Computed shear modulus and elastic constant C33 in crystals that contain copper

I ran SevenNet-l3i5 calculations in SevenNet for 8 crystals that contain copper, and the table gives the resulting shear modulus and elastic constant C33.

```
crystal	structure	shear modulus (GPa)	C33 (GPa)
LiCuI2	P4/mmm	11.5	40
Ba2CuSe3	P-6	2.2	47
YGaCu2S4	I-4	13.0	79
NbCu2BiO6	R-3	32.0	110
CuO	P6_3mc	4.0	135
CuInS2	P6_3/mmc	12.7	198
Al8NiCuW2	P4/mmm	49.7	204
NbVCo3Cu3	P-4m2	55.1	251
```

In terms of elastic constant C33, NbVCo3Cu3 was at the top with 251 GPa and LiCuI2 at the bottom with 40 GPa. There was a general tendency for a higher elastic constant C33 to go with a higher shear modulus.

This did not hold for CuO compared with YGaCu2S4. With a higher elastic constant C33 of 135 GPa against 79 GPa, CuO still had a lower shear modulus, 4.0 GPa against 13.0 GPa. CuInS2 and NbCu2BiO6 broke the trend as well: CuInS2 had the higher elastic constant C33 (198 GPa against 110 GPa), yet its shear modulus was lower than that of NbCu2BiO6 (12.7 GPa against 32.0 GPa).